Volume per atom, maximum zone-centre phonon frequency without LO shift and elastic constant C12 for a set of crystals of space group R3

For 15 crystals of space group R3, the table gives volume per atom, maximum zone-centre phonon frequency without LO shift and elastic constant C12 as calculated with GFN1-xTB in tblite. The mean atomic mass needs no calculation beyond the formula.

| crystal | mean atomic mass (u) | volume per atom (Å³) | max. phonon at Γ, no LO shift (cm⁻¹) | C12 (GPa) |
|---|---|---|---|---|
| Ge7Sn5 | 91.8 | 27.02 | 259.01 | 54.5 |
| Ag5AuCl6 | 79.1 | 27.72 | 229.87 | 38.4 |
| In6AsP5 | 76.6 | 26.85 | 340.10 | 50.1 |
| Ga5InAs6 | 76.1 | 24.15 | 239.08 | 42.7 |
| In8AsP7 | 75.6 | 23.80 | 346.80 | 43.5 |
| AlGa7Sb2As6 | 75.5 | 22.69 | 330.53 | 33.0 |
| AlGa7As6P2 | 64.2 | 21.41 | 387.98 | 39.4 |
| Cu5AuCl6 | 60.6 | 21.88 | 254.53 | 49.4 |
| Co3IrSi4 | 60.2 | 12.35 | 387.97 | 137.4 |
| Co3RhSi4 | 49.0 | 12.20 | 390.53 | 135.0 |
| Ge7C5 | 47.4 | 14.51 | 851.51 | 73.0 |
| ScGa5N6 | 39.8 | 12.27 | 521.99 | 77.4 |
| ScGa3O6 | 35.0 | 10.08 | 590.97 | 104.9 |
| Al6AsP5 | 32.6 | 21.44 | 386.56 | 49.7 |
| Si5SnC6 | 27.6 | 11.57 | 785.30 | 121.2 |

Crystals with a larger volume per atom mostly have a lower elastic constant C12. One exception is Ge7Sn5. Its volume per atom is larger than that of AlGa7As6P2, 27.02 Å³ against 21.41 Å³, but its elastic constant C12 is higher, 54.5 GPa against 39.4 GPa. The volume per atom hardly differs between Co3IrSi4 (12.35 Å³) and ScGa5N6 (12.27 Å³), while the elastic constant C12 does (137.4 GPa against 77.4 GPa). The highest elastic constant C12 in the table belongs to Co3IrSi4, 137.4 GPa, the lowest to AlGa7Sb2As6, 33.0 GPa. The 3 crystals that contain silicon have a mean elastic constant C12 of 131.2 GPa, the others one of 54.7 GPa.